### Calculated density of states near the Fermi level, Fermi velocity, mean nearest-neighbour distance and density for crystals of two elements

The following 16 crystals of two elements were calculated with LAK. The program was VASP. The table shows their density of states near the Fermi level, Fermi velocity, mean nearest-neighbour distance and density.

```
crystal               DOS within 0.2 eV of the Fermi level (states/eV per atom)  mean Fermi velocity (×10⁵ m/s)  mean nearest-neighbour distance (Å)  density (g/cm³)
YHg (CsCl type)                                                           0.720                            5.33                               3.2643             8.98
InPd (CsCl type)                                                          0.327                           10.88                               2.8989             9.79
PtSb (NiAs type)                                                          0.448                            7.90                               2.8178            12.01
TaPd (P4/nmm)                                                             0.463                            5.00                               2.7339            13.84
GaAs (rock salt)                                                          0.545                            8.95                               2.7029             6.08
Al3Cu (C2/m)                                                              0.331                           11.49                               2.6947             4.03
CuPt (R-3m)                                                               0.394                            7.96                               2.6914            15.02
VPt (Pmma)                                                                0.990                            3.19                               2.6861            14.18
VGa (P4/mmm)                                                              0.680                            4.09                               2.6654             7.02
CuW (P4/nmm)                                                              0.485                            4.22                               2.5967            14.22
ZnCu (CsCl type)                                                          0.243                           13.25                               2.5817             8.08
WP (WC type)                                                              0.364                            6.98                               2.4660            12.19
FeCo (WC type)                                                            1.767                            2.50                               2.4296             9.21
Fe2Ni (antifluorite)                                                      0.646                            4.08                               2.4192             6.49
TaC (NiAs type)                                                           0.343                            5.42                               2.2898            13.40
VN (zinc blende)                                                          1.051                            2.46                               1.9324             4.85
```

Of all entries, FeCo has the highest density of states near the Fermi level (1.767 states/eV per atom). At the other end stands ZnCu, with 0.243 states/eV per atom. An inverse trend is visible. Crystals with a higher Fermi velocity mostly show a lower density of states near the Fermi level. Not every pair follows this. GaAs has a Fermi velocity of 8.95 ×10⁵ m/s, and TaC one of 5.42 ×10⁵ m/s. The density of states near the Fermi level of GaAs is higher, however, at 0.545 states/eV per atom compared with 0.343 states/eV per atom. On average, the density of states near the Fermi level is 0.907 states/eV per atom for the 3 crystals that contain vanadium, and 0.544 states/eV per atom for the rest.